The table lists the electron affinity, ionisation energy and band gap of 6 films that contain arsenic, calculated with LDA in SIESTA. All crystal structures were relaxed beforehand with HSE06.

| crystal | crystal structure | film | electron affinity (eV) | ionisation energy (eV) | band gap (eV) |
|---|---|---|---|---|---|
| SrMg2As2(10-11) | P-3m1 | 13.5 Å | 2.32 | 3.81 | 1.490 |
| Al2BAs3(010) | Imm2 | 17.1 Å | 4.20 | 4.78 | 0.580 |
| GaAlAs2(110) | I-42d | 18.0 Å | 4.27 | 5.19 | 0.924 |
| ZnInAsSe(11-20) | R3m | 12.5 Å | 4.35 | 5.36 | 1.018 |
| BaMg2As2(11-20) | P-3m1 | 13.4 Å | 2.67 | 3.94 | 1.272 |
| ZnInAsTe(11-20) | R3m | 6.4 Å | 4.43 | 5.22 | 0.790 |

The electron affinity tends to increase with the ionisation energy: crystals whose ionisation energy is higher mostly have a larger electron affinity. ZnInAsSe(11-20) and ZnInAsTe(11-20) do not follow this trend. ZnInAsSe(11-20) has the higher ionisation energy (5.36 eV against 5.22 eV), but its electron affinity is smaller (4.35 eV against 4.43 eV). The largest electron affinity in the table is found for ZnInAsTe(11-20), with 4.43 eV. The smallest electron affinity is that of SrMg2As2(10-11), with 2.32 eV.